This table holds 13 crystals of space group P3m1. For each one it gives the band gap, Poisson's ratio and lattice parameter a, as calculated with LDA in GPAW.

| crystal | band gap (eV) | Poisson's ratio | a (Å) |
|---|---|---|---|
| HfPI | 1.336 | 0.206 | 3.76 |
| GaB2SbAs2 | 0.164 | 0.211 | 3.66 |
| YScAlN3 | 0.178 | 0.246 | 3.15 |
| ScAlInN3 | 1.624 | 0.252 | 3.09 |
| GaAlAs2 | 0.742 | 0.269 | 3.97 |
| Al3SbP2 | 0.189 | 0.275 | 3.99 |
| GaInP2 | 0.631 | 0.281 | 3.96 |
| AlTlAsP | 0.000 | 0.300 | 4.06 |
| MgZnSeS | 1.645 | 0.343 | 3.92 |
| ZnHgSeS | 0.000 | 0.352 | 3.96 |
| ZnHgSe2 | 0.000 | 0.353 | 4.09 |
| MgHg2Te3 | 0.000 | 0.361 | 4.54 |
| MgHgS2 | 0.764 | 0.381 | 4.05 |

The table shows a trend. When the Poisson's ratio is higher, the lattice parameter a is mostly larger too. Compare ScAlInN3 and HfPI: Poisson's ratio 0.252 and 0.206, lattice parameter a 3.09 Å and 3.76 Å. Here the crystal with the higher Poisson's ratio has the smaller lattice parameter a, against the trend.

A further case does not fit either. For MgZnSeS the Poisson's ratio is 0.343, and for GaAlAs2 it is 0.269. The Poisson's ratio of MgZnSeS is therefore higher. Its lattice parameter a, however, is smaller: 3.92 Å for MgZnSeS and 3.97 Å for GaAlAs2. MgHgS2 has the highest Poisson's ratio in the table, 0.381. HfPI has the lowest, 0.206. Not every crystal here may be possible to make. Calculations of this kind cannot tell, and some are known only on paper.